For this part of the report we calculated the change in volume per atom and density of states near the Fermi level of 11 point defects in crystals that contain tin using r2SCAN+rVV10 in the unnamed plane-wave code, and the results are collected in the table.

```
crystal,crystal structure,defect,change in volume (%),DOS within 0.4 eV of the Fermi level (states/eV per atom)
LaNi2SiSn,I4mm,"As-doped, cell of 25 atoms",0.4,0.7
Ni4CuAuSn2,R-3m,6.25% Co,-0.1,0.6
Sn,diamond,"Li-doped, cell of 32 atoms",-1.1,0.3
CoSn2,I4/mcm,25% Sb,0.8,0.5
Ge3Sn5,P-43m,"As-doped, cell of 32 atoms",0.9,0.1
NiCuPd4Sn2,Pmmm,"Zn-doped, cell of 32 atoms",1.1,0.4
Sn3Te4,R-3m,"Bi-doped, cell of 28 atoms",1.1,0.5
CuPd2Sn,P4/mmm,25% Pb,1.4,0.4
SnO,P4/nmm,12.5% Tl,-0.1,0.1
TaSnSe4,P-3m1,"Bi-doped, cell of 24 atoms",4.6,0.2
TiSnSe,P3m1,11.1% In,-0.4,0.6
```

The change in volume per atom and the density of states near the Fermi level do not seem to be connected in any clear way here. The largest change in volume per atom we found belongs to Bi-doped TaSnSe4, at 4.6 %. The smallest belongs to Li-doped Sn, at −1.1 %.